Computed shortest interatomic distance and band gap of crystals of space group Imma that contain oxygen

The table below lists shortest interatomic distance and band gap for 6 crystals of space group Imma that contain oxygen, all calculated with PBEsol in the unnamed plane-wave code.

```
crystal	shortest distance (Å)	band gap (eV)
Ca3GeO	2.344	0.0
Ca3SiO	2.336	0.0
BaPbO3	2.176	0.3
SrZrO3	2.088	3.6
SrHfO3	2.074	4.0
SiO2	1.605	5.5
```

There is a clear tendency in the table for a larger band gap to come with a smaller shortest interatomic distance. The largest shortest interatomic distance in the table belongs to Ca3GeO (2.344 Å), the smallest to SiO2 (1.605 Å).